The table below lists surface energy and mean nearest-neighbour distance for 13 films with (110) faces, all calculated with MACE-MPA-0 in MACE 0.3.16.

\begin{tabular}{lrrrr}
\hline
crystal & crystal structure & film & surface energy (J/m²) & mean nearest-neighbour distance (Å) \\
\hline
BN(110) & zinc blende & 3.8 Å & 2.444 & 1.49 \\
SnSiO4(110) & I4\_1/amd & 9.3 Å & 0.963 & 1.73 \\
CdPdO2(110) & Pmna & 5.3 Å & 0.958 & 2.04 \\
NiSi(110) & Pnma & 8.4 Å & 1.859 & 2.25 \\
CuInS2(110) & I-42d & 7.9 Å & 0.414 & 2.32 \\
GaCuSe2(110) & I-42d & 5.9 Å & 0.304 & 2.39 \\
CuSnAs2(110) & I-42d & 4.1 Å & 0.504 & 2.42 \\
MnFeCoPt(110) & P4mm & 8.2 Å & 1.958 & 2.50 \\
CdSnP2(110) & I-42d & 4.2 Å & 0.494 & 2.53 \\
PdIr(110) & P4/mmm & 7.8 Å & 2.094 & 2.63 \\
Mo(110) & bcc & 11.2 Å & 2.766 & 2.70 \\
MnAlAu2(110) & Heusler & 8.9 Å & 0.842 & 2.75 \\
MgAgSb(110) & half-Heusler & 11.4 Å & 0.553 & 2.80 \\
\hline
\end{tabular}

The mean nearest-neighbour distance is largest for MgAgSb(110), at 2.80 Å, and smallest for BN(110), at 1.49 Å. Knowing the mean nearest-neighbour distance of a crystal here tells you little about its surface energy. For Mo(110) and MnAlAu2(110) the mean nearest-neighbour distance is almost equal (2.70 Å vs. 2.75 Å), whereas the surface energy is clearly different (2.766 J/m² vs. 0.842 J/m²).